Films that contain silver and their work function, surface energy and mean nearest-neighbour distance

For 17 films that contain silver, the table gives work function, surface energy and mean nearest-neighbour distance. The values come from PBE calculations run in VASP 6.6.1.

| crystal | crystal structure | film | work function (eV) | surface energy (J/m²) | mean nearest-neighbour distance (Å) |
|---|---|---|---|---|---|
| NiAg(11-20) | WC type | 5.5 Å | 4.301 | 1.1 | 2.4854 |
| Na2AgSn(10-10) | P6_3/mmc | 12.6 Å | 3.051 | 0.5 | 2.9721 |
| Ag3Au(0001) | P6_3/mmc | 4.8 Å | 4.596 | 0.7 | 2.9277 |
| InAgAu3(11-20) | P3m1 | 4.6 Å | 4.720 | 0.6 | 2.7970 |
| Al2NiAg(010) | C2/m | 8.5 Å | 4.317 | 1.3 | 2.5384 |
| Al3Ag2(001) | C2/m | 10.0 Å | 4.152 | 0.9 | 2.6765 |
| In2Ag(101) | I4/mcm | 11.2 Å | 3.966 | 0.4 | 2.9232 |
| AgRu(11-20) | WC type | 8.1 Å | 4.322 | 1.1 | 2.5538 |
| Al2CuAg(11-20) | R3m | 5.8 Å | 4.248 | 1.0 | 2.5636 |
| Al2AgPd(110) | Heusler | 11.1 Å | 4.555 | 0.8 | 2.6454 |
| AgAu5(100) | C2/m | 7.2 Å | 5.104 | 0.7 | 2.9152 |
| Al2CuAg2(001) | Immm | 6.8 Å | 4.321 | 1.2 | 2.6653 |
| AgBiAsI(11-20) | P3m1 | 6.4 Å | 4.750 | 0.3 | 2.7492 |
| InAg(11-20) | P3m1 | 8.2 Å | 3.918 | 0.4 | 2.8776 |
| Al5Ag(100) | C2/m | 7.1 Å | 4.027 | 0.8 | 2.8457 |
| NiAg3(111) | Cu3Au type | 4.6 Å | 4.694 | 0.9 | 2.6630 |
| KAg3Se2(100) | C2/m | 22.6 Å | 4.105 | 0.4 | 2.7886 |

AgAu5(100) and Na2AgSn(10-10) mark the two ends of the range in work function, with 5.104 eV and 3.051 eV. No clear trend links work function to mean nearest-neighbour distance in this set. Split by whether they contain gold, the crystals differ in mean work function: 4.807 eV for those 3, 4.195 eV for the others.